In the table that follows, 6 crystals of space group Imma that contain platinum are listed together with their lattice parameter b, Young's modulus and lattice parameter a, as calculated with SevenNet-0 in SevenNet.

| crystal | b (Å) | Young's modulus (GPa) | a (Å) |
|---|---|---|---|
| MnCoNiPt | 7.190 | 178.8 | 5.2953 |
| SrPtRu | 5.639 | 111.5 | 5.1631 |
| LiCuPt | 5.292 | 104.7 | 4.8145 |
| SrNiPt | 5.487 | 85.6 | 5.3808 |
| SrCuPt | 5.569 | 81.2 | 5.4243 |
| PtSnS4 | 7.502 | 37.4 | 7.2252 |

A tendency is seen for the Young's modulus to decrease as the lattice parameter a increases: crystals with a larger lattice parameter a mostly show a lower Young's modulus. An exception is provided by MnCoNiPt and LiCuPt. The lattice parameter a is larger for MnCoNiPt, at 5.2953 Å compared with 4.8145 Å, yet the Young's modulus of MnCoNiPt is higher, at 178.8 GPa compared with 104.7 GPa. Although MnCoNiPt and SrNiPt hardly differ in the lattice parameter a, at 5.2953 Å and 5.3808 Å, a clear difference is seen in the Young's modulus, at 178.8 GPa and 85.6 GPa. Of all entries, the lattice parameter a of PtSnS4 is the largest, with 7.2252 Å. The lattice parameter a of LiCuPt is the smallest, with 4.8145 Å.